None of the numbers below were measured. The volume per atom and density of these 8 crystals that contain indium were calculated with PET-OMat-S in UPET. The mean atomic mass is not a calculated result. It follows directly from each crystal's formula.

```
crystal           volume per atom (Å³)  density (g/cm³)  mean atomic mass (u)
LiIn3Pt2 (R3m)                   21.85             9.39                123.59
Al2Ga5InAs8 (Pm)                 24.44             4.74                 69.80
Sc3InN4 (C2/m)                   11.90             5.33                 38.21
GaIn5N6 (P3m1)                   15.38             6.55                 60.66
AlIn4P2N3 (R3m)                  18.55             5.28                 59.02
InAgSO (P3m1)                    20.22             5.56                 67.69
AlGaIn2N4 (Cm)                   13.58             5.85                 47.80
Ti2InW (P4/mmm)                  17.73             9.23                 98.60
```

A higher mean atomic mass mostly comes with a larger volume per atom. The trend does not hold for Ti2InW and InAgSO. With 98.60 u against 67.69 u, Ti2InW is the one whose mean atomic mass is higher, but its volume per atom is smaller (17.73 Å³ against 20.22 Å³). No crystal in the table exceeds the volume per atom of Al2Ga5InAs8, at 24.44 Å³, and none falls below that of Sc3InN4, at 11.90 Å³. On average, the volume per atom is 14.85 Å³ for the 4 crystals that contain nitrogen and 21.06 Å³ for the others.